**Crystals of three elements: maximum zone-centre phonon frequency without LO shift and volume per atom**

The table below lists the maximum zone-centre phonon frequency without LO shift and volume per atom of 9 crystals of three elements, calculated with PBEsol in Quantum ESPRESSO 7.5.

```
crystal            max. phonon at Γ, no LO shift (cm⁻¹)  volume per atom (Å³)
Hf2CN4 (P-3m1)                                     2122                12.175
TaNbC2 (P4/mmm)                                     624                10.964
Mg3PbSe4 (P-43m)                                    272                29.040
HfSiC2 (P-4m2)                                      748                12.943
Rb2PtF6 (Fm-3m)                                     578                17.605
ZrHf3O8 (Amm2)                                      675                10.943
Cu2HgBr4 (I-42m)                                    176                26.572
CaMo2As2 (I4/mmm)                                   277                19.464
Ca2OF2 (Cmmm)                                       580                14.383
```

The upper end of the volume per atom range was 29.040 Å³, for Mg3PbSe4. The lower end was 10.943 Å³, for ZrHf3O8. In most cases, the crystals with the larger volume per atom showed the lower maximum zone-centre phonon frequency without LO shift. Hf2CN4 and ZrHf3O8 went against this trend. Hf2CN4 had the larger volume per atom of the two (12.175 Å³ against 10.943 Å³), yet its maximum zone-centre phonon frequency without LO shift was higher: 2122 cm⁻¹ against 675 cm⁻¹. Another departure from the tendency was recorded for HfSiC2 against TaNbC2. Although HfSiC2 had the larger volume per atom of the two (12.943 Å³ versus 10.964 Å³), its maximum zone-centre phonon frequency without LO shift was higher than that of TaNbC2 (748 cm⁻¹ versus 624 cm⁻¹). The mean volume per atom was 12.020 Å³ among the 3 crystals that contain hafnium and 19.671 Å³ among the rest.